The following values of band gap and formation energy were obtained by calculation for 10 crystals of space group P6_3/mmc that contain oxygen. All calculations used PBEsol as implemented in VASP. As a rule, PBEsol gives band gaps below the measured ones.

<table>
<tr><th>crystal</th><th>band gap (eV)</th><th>formation energy (eV/atom)</th></tr>
<tr><td>AgBiO2</td><td>0.6</td><td>-0.7701</td></tr>
<tr><td>KLiO2</td><td>2.6</td><td>-0.9511</td></tr>
<tr><td>GaAuO2</td><td>0.0</td><td>-1.2484</td></tr>
<tr><td>GaAgO2</td><td>0.7</td><td>-1.3277</td></tr>
<tr><td>GaCuO2</td><td>1.0</td><td>-1.4068</td></tr>
<tr><td>KGaO2</td><td>0.9</td><td>-1.4739</td></tr>
<tr><td>ScZn2InO5</td><td>1.6</td><td>-2.0742</td></tr>
<tr><td>LaAgO2</td><td>3.0</td><td>-2.2452</td></tr>
<tr><td>Zn2Al2O5</td><td>2.0</td><td>-2.3260</td></tr>
<tr><td>KSmO2</td><td>0.0</td><td>-2.3363</td></tr>
</table>

The values of the band gap and of the formation energy appear unrelated in this table. Among these crystals the formation energy is highest for AgBiO2 (-0.7701 eV/atom) and lowest for KSmO2 (-2.3363 eV/atom). Along GaCuO2 -1.4068 eV/atom, GaAgO2 -1.3277 eV/atom, GaAuO2 -1.2484 eV/atom, where a single element moves down its group, the formation energy increases from each member to the next.